For 12 crystals that contain iron, the table gives the maximum zone-centre phonon frequency without LO shift, minimum optical phonon frequency and density of states near the Fermi level as calculated with PBEsol in VASP.

| crystal | structure | max. phonon at Γ, no LO shift (cm⁻¹) | min. optical phonon at Γ (cm⁻¹) | DOS within 0.2 eV of the Fermi level (states/eV per atom) |
|---|---|---|---|---|
| TiFe2Sn | Heusler | 272.0 | 236.07 | 0.26 |
| FePdSi4 | R-3m | 400.1 | 111.41 | 0.40 |
| MnAlFe2 | Heusler | 386.2 | 247.42 | 0.50 |
| Fe2PdPt | P4/mmm | 247.6 | 112.97 | 0.62 |
| LiFe3 | Cu3Au type | 556.4 | 238.28 | 0.77 |
| ScFe3B2 | P6/mmm | 691.4 | 135.72 | 0.81 |
| AlFeRe2 | Pmmm | 372.9 | 66.53 | 0.82 |
| Fe3Sn | Fm-3m | 253.3 | 175.62 | 0.86 |
| LuFe2 | cubic Laves | 294.8 | 142.55 | 0.87 |
| Fe6NiPt | P4/mmm | 297.0 | 127.65 | 0.98 |
| HfCrFe2 | P4/mmm | 278.6 | 102.80 | 1.07 |
| MnFeCo | I4mm | 294.2 | 237.80 | 1.21 |

Across the table, the maximum zone-centre phonon frequency without LO shift gives no clear indication of the density of states near the Fermi level. MnFeCo has the highest density of states near the Fermi level in the table (1.21 states/eV per atom), and TiFe2Sn has the lowest density of states near the Fermi level (0.26 states/eV per atom).